Table of substitution energy and change in volume per atom, gallium-doped crystals

The table holds calculated substitution energy and change in volume per atom of 8 gallium-doped crystals. Method: PBEsol. Program: VASP 6.6.1.

| crystal | crystal structure | defect | substitution energy (eV) | change in volume (%) |
|---|---|---|---|---|
| C | I4_1/amd | Ga-doped, −1% biaxial strain in the (001) plane, cell of 32 atoms | 8.3 | 2.875 |
| TiSiO4 | P321 | Ga-doped, cell of 36 atoms | 5.6 | 4.184 |
| ZnAl2O4 | spinel | Ga-doped, cell of 28 atoms | 1.7 | 1.647 |
| ZnAlPt6 | P4/mmm | Ga-doped, cell of 32 atoms | 1.1 | 0.195 |
| HgCdSe2 | P3m1 | Ga-doped, cell of 36 atoms | 0.4 | −0.372 |
| Al2Cu | P-3m1 | Ga-doped, cell of 27 atoms | 0.1 | 0.012 |
| FeCo2Ni | P4/mmm | Ga-doped, cell of 32 atoms | −0.6 | 0.372 |
| PtIr7 | Cmmm | Ga-doped, cell of 32 atoms | −0.7 | −0.206 |

Ga-doped TiSiO4 has the largest change in volume per atom in the table, 4.184 %. The smallest change in volume per atom belongs to Ga-doped HgCdSe2, with −0.372 %. A higher substitution energy mostly goes with a larger change in volume per atom. Ga-doped HgCdSe2 and Ga-doped FeCo2Ni break the trend. The substitution energy is higher for Ga-doped HgCdSe2 (0.4 eV) than for Ga-doped FeCo2Ni (−0.6 eV). The change in volume per atom is smaller for Ga-doped HgCdSe2 (−0.372 %) than for Ga-doped FeCo2Ni (0.372 %). The defects carry no charge. Their energies assume atoms are exchanged with the pure elements.